Table of mean nearest-neighbour distances for crystals of space group P-6m2

Calculated values of mean nearest-neighbour distances are tabulated for 8 crystals of space group P-6m2. The method is LDA and the program VASP. The mean atomic mass needs no calculation beyond the formula itself.

| crystal | mean atomic mass (u) | mean nearest-neighbour distance (Å) |
|---|---|---|
| NbW3S8 | 75.1 | 2.4049 |
| BN | 12.4 | 1.4386 |
| Ir3Ru3W2 | 155.9 | 2.6774 |
| TaNbW2S8 | 74.8 | 2.4188 |
| NbCo6W | 78.8 | 2.4323 |
| TaNb2N3 | 68.1 | 2.2032 |
| HfWSe2S2 | 97.4 | 2.5186 |
| TaMoTe2S2 | 99.4 | 2.5775 |

Ir3Ru3W2 has the largest mean nearest-neighbour distance in the table (2.6774 Å) and BN the smallest (1.4386 Å). There is a general tendency for the mean nearest-neighbour distance to increase with the mean atomic mass. Compare NbW3S8 with TaNbW2S8: the mean atomic mass is 75.1 u and 74.8 u respectively, so NbW3S8 has the higher mean atomic mass, yet its mean nearest-neighbour distance is smaller (2.4049 Å against 2.4188 Å).